Entries: 13 crystals of space group F-43m that contain oxygen. For each, band gap and lattice parameter a as calculated with PBE (VASP).

```
crystal,band gap (eV),a (Å)
K2MgGeO4,2.5,8.4304
CsSrNbWO6,0.0,8.1534
CaSeO4,2.6,7.4928
EuHfTiPbO6,0.0,8.0875
LaTiRuSnO6,0.0,7.9088
SrDyPbSbO6,0.0,8.4175
NaSrLaTeO6,3.0,8.1630
BaCaYSbO6,3.4,8.4130
NaLiZr4O8,0.0,9.1780
CaZnRh4O8,0.8,8.7949
LiInIr4O8,0.0,8.9048
SrNbCrSnO6,0.7,7.9434
BaSrMgTeO6,2.0,8.1307
```

Crystals that contain calcium: 3, mean band gap 2.3 eV. All others: mean 0.8 eV. Lattice parameter a versus band gap: no discernible pattern.